The table below lists the formation energy and mean nearest-neighbour distance of 16 crystals of space group P2/m, which I calculated with rev-vdW-DF2 in VASP.

```
crystal	formation energy (eV/atom)	mean nearest-neighbour distance (Å)
Sb4Te3Se3	-0.19	2.90
Bi4Te4SO	-0.37	2.89
MgZnI4	-1.08	2.88
HfNbTe4	-0.60	2.83
ZrPdTe4	-0.50	2.80
CrPtTe4	-0.24	2.70
Zr2HfNbSe8	-1.21	2.65
MgZnBr4	-1.41	2.65
Zr2TeSeS2	-1.41	2.64
WSnSe2S2	-0.41	2.51
CrPtSe4	-0.38	2.51
CrAsSe4	-0.25	2.49
ZrPtS4	-1.00	2.46
TaReSn2S8	-0.59	2.46
VMoCl4	-0.91	2.45
CrPtS4	-0.54	2.37
```

There is no clear tendency linking mean nearest-neighbour distance and formation energy among these entries.